Calculated bulk modulus, longitudinal speed of sound, Young's modulus and minimum direct gap of crystals that contain lanthanum

The data set covers 8 crystals that contain lanthanum. For each of them the table gives the bulk modulus, longitudinal speed of sound, Young's modulus and minimum direct gap, calculated with PBEsol in VASP.

```
crystal,structure,bulk modulus (GPa),longitudinal speed of sound (km/s),Young's modulus (GPa),minimum direct gap (eV)
LaYAl2O6,Fm-3m,212.27,8.2,352.75,3.0
LaSc2AlO6,R3,175.56,7.6,227.66,4.3
LaScO3,cubic perovskite,171.44,7.1,243.46,2.7
LaNbO4,C2/c,129.21,5.8,144.11,3.8
La2ZrPbO6,R-3,94.96,4.7,115.87,2.6
NaLi2LaBi2,P-3m1,37.39,3.4,70.34,0.8
NaLaTe2,R-3m,29.01,3.1,40.79,2.1
CsLaTe2,R-3m,26.56,3.0,36.54,1.9
```

As a rule, the longitudinal speed of sound is higher where the minimum direct gap is larger, though not in every case. Compare LaSc2AlO6 with LaYAl2O6. With 4.3 eV against 3.0 eV, LaSc2AlO6 has a larger minimum direct gap, yet its longitudinal speed of sound of 7.6 km/s is lower than the 8.2 km/s of LaYAl2O6. For the 5 crystals that contain oxygen, the minimum direct gap averages 3.3 eV, against 1.6 eV for the remaining ones. The minimum direct gap ranges from 0.8 eV for NaLi2LaBi2 up to 4.3 eV for LaSc2AlO6.